# Calculated values of elastic constant C13 and bulk modulus for crystals that contain silicon

Calculations with PET-OMAD-S, performed in UPET 0.3.1, yield the elastic constant C13 and bulk modulus of the 9 crystals that contain silicon listed below.

```
crystal,structure,C13 (GPa),bulk modulus (GPa)
SiO2,P3_221,10.95,34.2
Si5Sn3,R3m,35.94,63.2
Si4GeC,P3m1,60.94,100.9
Nb2SiAs,P6_3/mmc,128.40,149.3
TaNbSi2,R-3m,145.81,160.3
HfNi2Si2,I4/mmm,148.62,175.5
TaSi2,P6_422,102.81,179.2
HfPdRuSi2,I-4m2,121.89,187.6
MoSiC2,R3m,148.77,215.5
```

The bulk modulus and the elastic constant C13 tend to rise together across the table. An exception is TaSi2 compared with Nb2SiAs. Although TaSi2 has the higher bulk modulus, 179.2 GPa against 149.3 GPa, its elastic constant C13 of 102.81 GPa is lower than the 128.40 GPa of Nb2SiAs. The tendency is also violated by HfPdRuSi2 relative to TaNbSi2. With 187.6 GPa, the bulk modulus of HfPdRuSi2 is higher than the 160.3 GPa of TaNbSi2, whereas the elastic constant C13 of HfPdRuSi2 is lower, at 121.89 GPa against 145.81 GPa. Of all crystals listed, MoSiC2 has the highest bulk modulus (215.5 GPa) and SiO2 the lowest (34.2 GPa).